The table below lists the band gaps of 11 crystals of space group R-3m that contain nitrogen, as calculated with mBJ in VASP 6.6.1. The geometries were taken from an earlier relaxation with PBE. Unlike the other columns, the mean atomic mass derives from the chemical formula alone.

```
crystal,band gap (eV),mean atomic mass (u)
YInN2,2.5,58
Ga2In3N5,1.3,55
Zr3Sn3N8,2.7,53
ScInN2,2.8,47
Zr3Ge3N8,2.2,43
InAlN2,2.6,42
YAlN2,1.6,36
Zr3Si3N8,2.0,34
ZnSiN2,3.5,30
ScAlN2,1.8,25
MgSiN2,5.4,20
```

No clear relation between mean atomic mass and band gap is apparent in this table. Substituting one element by its heavier group neighbours increases the band gap step by step (Zr3Si3N8 2.0 eV, Zr3Ge3N8 2.2 eV, Zr3Sn3N8 2.7 eV). The band gap ranges from 1.3 eV for Ga2In3N5 to 5.4 eV for MgSiN2.